**Calculated maximum gap near the Fermi level and substitution energy for aluminium-doped crystals that contain sulfur**

Here is a table of 11 aluminium-doped crystals that contain sulfur with their maximum gap near the Fermi level and substitution energy, all calculated with PBEsol in GPAW 26.7.0.

| crystal | crystal structure | defect | max. gap near the Fermi level (eV) | substitution energy (eV) |
|---|---|---|---|---|
| ZnCdSeS | P3m1 | Al-doped, cell of 36 atoms | 0.3 | 0.45 |
| Mg3Se2S | Imm2 | Al-doped, cell of 30 atoms | 2.5 | 2.03 |
| Cd2HgS3 | Imm2 | Al-doped, −0.75% biaxial strain in the (001) plane, cell of 30 atoms | 0.5 | -0.54 |
| Zn5HgSe3S3 | P3m1 | Al-doped, cell of 36 atoms | 0.6 | 0.74 |
| Zn3P2S8 | P-4n2 | Al-doped, cell of 26 atoms | 1.9 | 0.83 |
| Mg3ZnS4 | P-6m2 | Al-doped, cell of 32 atoms | 1.6 | 0.27 |
| ZnS | wurtzite | Al-doped, cell of 36 atoms | 2.1 | 1.08 |
| Zn3Cd3SeS5 | Cm | Al-doped, cell of 24 atoms | 1.0 | 0.65 |
| Zn5SeS4 | Cm | Al-doped, cell of 30 atoms | 1.7 | 1.15 |
| Cd3HgSeS3 | R3m | Al-doped, cell of 32 atoms | 0.4 | -1.07 |
| ZnGa2S4 | I-4 | Al-doped, cell of 35 atoms | 2.3 | 0.83 |

The substitution energy and the maximum gap near the Fermi level broadly move together here. A higher substitution energy usually means a larger maximum gap near the Fermi level, though not in every case. Al-doped Zn5SeS4 and Al-doped ZnGa2S4 are a case where the trend breaks. Although Al-doped Zn5SeS4 has the higher substitution energy, at 1.15 eV versus 0.83 eV, its maximum gap near the Fermi level is smaller, at 1.7 eV versus 2.3 eV. Likewise, Al-doped ZnCdSeS has a higher substitution energy than Al-doped Cd2HgS3 (0.45 eV and -0.54 eV), while the maximum gap near the Fermi level of Al-doped ZnCdSeS, 0.3 eV, is smaller than the 0.5 eV found for Al-doped Cd2HgS3. Splitting the table helps here: the 3 crystals that contain mercury average -0.29 eV in substitution energy, the others 0.91 eV. All defects here are neutral. Their energies refer to atoms exchanged with the pure elements.